For 15 crystals that contain nickel, the longitudinal speed of sound and elastic constant C44 given below were calculated with EAM using LAMMPS. The mean atomic mass is not a calculated result but follows from the chemical formula.

```
crystal            longitudinal speed of sound (km/s)  C44 (GPa)  mean atomic mass (u)
CoNi2Cu (P4mm)                                  5.436        110                 59.97
Al3NiAg (R3m)                                   5.220         31                 49.50
CoNi6Pd (P4/mmm)                                5.319        103                 64.69
Co5Ni4Ag (P3m1)                                 5.061         47                 63.73
Co3Ni4Cu (P3m1)                                 5.370         56                 59.39
Co3Ni3Pt2 (P4mm)                                4.613         94                 92.88
CoNi4Pd2Pt (P4mm)                               4.764         92                 87.70
Fe4Co3Ni (I4/mmm)                               5.520        123                 57.36
Fe2Co3Ni3 (P4mm)                                5.283        107                 58.07
Ni2CuPt (P3m1)                                  4.163         46                 94.00
Ni7Au (Fm-3m)                                   4.907        101                 75.98
Ti2NiCu (P4/nmm)                                5.110         78                 54.49
Co2Ni2Ag (R-3m)                                 4.843         49                 68.62
Fe2NiPt (R3m)                                   4.089         42                 91.37
Ni3Pd (R-3m)                                    4.891         51                 70.62
```

- Of the crystals listed, Fe4Co3Ni has the highest longitudinal speed of sound (5.520 km/s) and Fe2NiPt the lowest longitudinal speed of sound (4.089 km/s).
- Crystals with a higher longitudinal speed of sound generally have a lower mean atomic mass.
- CoNi2Cu departs from this: its longitudinal speed of sound is higher than that of Al3NiAg (5.436 km/s against 5.220 km/s), yet its mean atomic mass is higher (59.97 u against 49.50 u).